# Table of volume per atom and density of states near the Fermi level for crystals of space group R-3m

This table gives the volume per atom and density of states near the Fermi level of 8 crystals of space group R-3m as calculated with PBEsol in GPAW 26.7.0.

```
crystal     volume per atom (Å³)  DOS within 0.2 eV of the Fermi level (states/eV per atom)
HfMoC2                    11.090                                                      0.315
Hf2CO                     12.008                                                      0.265
Al4CoNiRu2                12.402                                                      0.209
NiAg                      13.546                                                      0.997
PtSnO2                    14.416                                                      0.397
V2O3                      18.215                                                      0.424
Na6CS                     19.362                                                      0.161
MgGeSb2                   24.347                                                      0.541
```

No crystal here exceeds NiAg in density of states near the Fermi level, which reaches 0.997 states/eV per atom, and none falls below Na6CS, which comes to 0.161 states/eV per atom. For this set of crystals, knowing the density of states near the Fermi level says little about the volume per atom. The 3 crystals that contain carbon have a mean density of states near the Fermi level of 0.247 states/eV per atom, the others one of 0.514 states/eV per atom.